# A look at density of states near the Fermi level and work function in films that contain germanium

Here are 7 films that contain germanium, each with its density of states near the Fermi level and work function. The numbers come from calculations with PBE+rVV10L, run in VASP 6.6.1. The atomic positions and cells come from an earlier relaxation with PBEsol.

| crystal | crystal structure | film | DOS within 0.2 eV of the Fermi level (states/eV per atom) | work function (eV) |
|---|---|---|---|---|
| TiNi4Si2Ge(100) | – | 9 Å, Ti at the surface | 0.51 | 3.8 |
| TiGe2(100) | Fddd | 6.2 Å | 0.86 | 4.1 |
| Pd2SiGe(010) | Pmc2_1 | 18.5 Å | 0.39 | 4.4 |
| GeSb2Te4(10-11) | R-3m | 7.3 Å | 0.50 | 4.5 |
| Ni4PdSi2Ge(100) | – | 9 Å, Pd at the surface | 0.50 | 4.9 |
| NiPtGe2(010) | P2_1/m | 3.6 Å | 0.50 | 4.9 |
| BeGeAs2(11-20) | R3m | 5.7 Å | 0.27 | 5.3 |

The density of states near the Fermi level and the work function mostly pull in opposite directions. A higher density of states near the Fermi level usually comes with a smaller work function. Ni4PdSi2Ge(100) and Pd2SiGe(010) break the pattern. The density of states near the Fermi level of Ni4PdSi2Ge(100), 0.50 states/eV per atom, is higher than the 0.39 states/eV per atom of Pd2SiGe(010). Even so, its work function is larger: 4.9 eV against 4.4 eV. BeGeAs2(11-20) has the largest work function in the table. The smallest belongs to TiNi4Si2Ge(100).